We begin with a table of 15 crystals of three elements. It shows the mean nearest-neighbour distance, density and Young's modulus of each crystal, calculated in UPET with PET-OMat-S.

| crystal | structure | mean nearest-neighbour distance (Å) | density (g/cm³) | Young's modulus (GPa) |
|---|---|---|---|---|
| Al3PN2 | Cmc2_1 | 1.9929 | 2.927 | 228 |
| TiTaCo6 | P4/mmm | 2.5328 | 10.313 | 272 |
| Fe3Ni8Pt | Pmmm | 2.5027 | 10.020 | 236 |
| Ti2AlMo | Heusler | 2.7508 | 5.665 | 126 |
| LiAgSe | half-Heusler | 2.7158 | 5.217 | 27 |
| Sn4Te3S5 | R3m | 2.7028 | 4.983 | 42 |
| InAgSe2 | P3m1 | 2.6204 | 5.394 | 32 |
| Ta3NbC4 | C2/m | 2.2351 | 12.585 | 441 |
| Ti2AlAg | I4/mmm | 2.8345 | 5.718 | 99 |
| Zn2TeS | P-4m2 | 2.4742 | 4.884 | 66 |
| Co8AsP3 | Pm | 2.2044 | 7.995 | 184 |
| Co3RhRu | Cm | 2.5051 | 10.568 | 247 |
| NbMnFe4 | P-6m2 | 2.4660 | 8.286 | 156 |
| NaGeI3 | P2_1/m | 2.8612 | 3.784 | 6 |
| TaBiSe4 | Cm | 2.6370 | 6.557 | 19 |

The Young's modulus ranges from 6 GPa for NaGeI3 to 441 GPa for Ta3NbC4. Broadly speaking, the Young's modulus increases with the density in this set, so that a higher density generally means a higher Young's modulus. The tendency does not hold for every pair. Compare TaBiSe4 and Al3PN2: TaBiSe4 has the higher density (6.557 g/cm³ against 2.927 g/cm³), while its Young's modulus is lower (19 GPa against 228 GPa). It is useful to divide the table into two groups. For the 3 crystals that contain selenium, the mean Young's modulus is 26 GPa. For the other crystals it is 175 GPa.